## Calculated values: density of states near the Fermi level, change in volume per atom and distance to the site's neighbours of point defects in crystals that contain strontium

For 6 point defects in crystals that contain strontium, the table gives the density of states near the Fermi level, change in volume per atom and distance to the site's neighbours as calculated with LDA in the unnamed code.

```json
[
  {"crystal": "SrCaAs4C2", "crystal structure": "Pmmm", "defect": "Na-doped, cell of 32 atoms", "DOS within 0.4 eV of the Fermi level (states/eV per atom)": 0.22, "change in volume (%)": -2.042, "mean distance to neighbours (Å)": 2.57},
  {"crystal": "Sr2Cu3Cl2O4", "crystal structure": "I4/mmm", "defect": "Se-doped, cell of 33 atoms", "DOS within 0.4 eV of the Fermi level (states/eV per atom)": 0.34, "change in volume (%)": -1.332, "mean distance to neighbours (Å)": 2.92},
  {"crystal": "SrCuSO", "crystal structure": "Pm", "defect": "As-doped, cell of 32 atoms", "DOS within 0.4 eV of the Fermi level (states/eV per atom)": 0.25, "change in volume (%)": 0.071, "mean distance to neighbours (Å)": 2.28},
  {"crystal": "Sr2TiRuO6", "crystal structure": "P4/mmm", "defect": "Ba-doped, cell of 40 atoms", "DOS within 0.4 eV of the Fermi level (states/eV per atom)": 0.35, "change in volume (%)": 0.767, "mean distance to neighbours (Å)": 2.77},
  {"crystal": "BaSrNb2O6", "crystal structure": "Fm-3m", "defect": "In-doped, cell of 30 atoms", "DOS within 0.4 eV of the Fermi level (states/eV per atom)": 0.19, "change in volume (%)": 1.421, "mean distance to neighbours (Å)": 2.09},
  {"crystal": "Sr2TiNbO6", "crystal structure": "P4/mmm", "defect": "Sn-doped, cell of 40 atoms", "DOS within 0.4 eV of the Fermi level (states/eV per atom)": 0.22, "change in volume (%)": 1.704, "mean distance to neighbours (Å)": 2.01}
]
```

In general, the distance to the site's neighbours is larger for crystals whose density of states near the Fermi level is higher. Against this tendency, As-doped SrCuSO has a higher density of states near the Fermi level than Na-doped SrCaAs4C2 (0.25 states/eV per atom and 0.22 states/eV per atom) and still a smaller distance to the site's neighbours (2.28 Å and 2.57 Å).